# The density and volume per atom of crystals that contain calcium

The following table gives the calculated density and volume per atom of 17 crystals that contain calcium. The calculations were carried out with PET-OMAD-S in UPET 0.3.1. It should be borne in mind that the mean atomic mass is determined by the chemical formula alone and was not calculated.

```json
[
  {"crystal": "CaHg2Sb2 (P-3m1)", "density (g/cm³)": 8.1, "mean atomic mass (u)": 137.0, "volume per atom (Å³)": 28.088},
  {"crystal": "CaZn2Pb2 (P4/nmm)", "density (g/cm³)": 7.8, "mean atomic mass (u)": 117.0, "volume per atom (Å³)": 24.958},
  {"crystal": "Ba3Ca (Cu3Au type)", "density (g/cm³)": 3.5, "mean atomic mass (u)": 113.0, "volume per atom (Å³)": 53.886},
  {"crystal": "SrCaCd4Sb4 (C2/m)", "density (g/cm³)": 6.2, "mean atomic mass (u)": 106.4, "volume per atom (Å³)": 28.726},
  {"crystal": "SrCaPd4P4 (Cmmm)", "density (g/cm³)": 6.7, "mean atomic mass (u)": 67.7, "volume per atom (Å³)": 16.723},
  {"crystal": "CaCo2Se4 (spinel)", "density (g/cm³)": 5.4, "mean atomic mass (u)": 67.7, "volume per atom (Å³)": 20.671},
  {"crystal": "Ca2Hf2SiCl5 (Immm)", "density (g/cm³)": 4.8, "mean atomic mass (u)": 64.2, "volume per atom (Å³)": 22.244},
  {"crystal": "CaMoS2Cl (I-4m2)", "density (g/cm³)": 3.3, "mean atomic mass (u)": 47.1, "volume per atom (Å³)": 23.398},
  {"crystal": "CaCo2S4 (spinel)", "density (g/cm³)": 3.8, "mean atomic mass (u)": 40.9, "volume per atom (Å³)": 17.682},
  {"crystal": "CaHfAl2O6 (R32)", "density (g/cm³)": 6.3, "mean atomic mass (u)": 36.9, "volume per atom (Å³)": 9.762},
  {"crystal": "CaAl2 (cubic Laves)", "density (g/cm³)": 2.5, "mean atomic mass (u)": 31.3, "volume per atom (Å³)": 20.897},
  {"crystal": "CaO (rock salt)", "density (g/cm³)": 3.4, "mean atomic mass (u)": 28.0, "volume per atom (Å³)": 13.535},
  {"crystal": "CaF2 (fluorite)", "density (g/cm³)": 3.3, "mean atomic mass (u)": 26.0, "volume per atom (Å³)": 13.262},
  {"crystal": "Ca2TiSiO6 (P4/mmm)", "density (g/cm³)": 4.1, "mean atomic mass (u)": 25.2, "volume per atom (Å³)": 10.188},
  {"crystal": "CaN2 (I4/mmm)", "density (g/cm³)": 3.1, "mean atomic mass (u)": 22.7, "volume per atom (Å³)": 12.352},
  {"crystal": "CaCO3 (R-3c)", "density (g/cm³)": 2.7, "mean atomic mass (u)": 20.0, "volume per atom (Å³)": 12.146},
  {"crystal": "CaB6 (Pm-3m)", "density (g/cm³)": 2.5, "mean atomic mass (u)": 15.0, "volume per atom (Å³)": 10.049}
]
```

The mean atomic mass and the volume per atom are broadly related in the same sense, a higher mean atomic mass usually going with a larger volume per atom. Comparison of CaHfAl2O6 with CaN2 shows a departure from this pattern. The mean atomic mass of CaHfAl2O6 is higher (36.9 u compared with 22.7 u), whereas its volume per atom is smaller (9.762 Å³ compared with 12.352 Å³). The largest volume per atom in the table is found for Ba3Ca (53.886 Å³), and the smallest volume per atom for CaHfAl2O6 (9.762 Å³).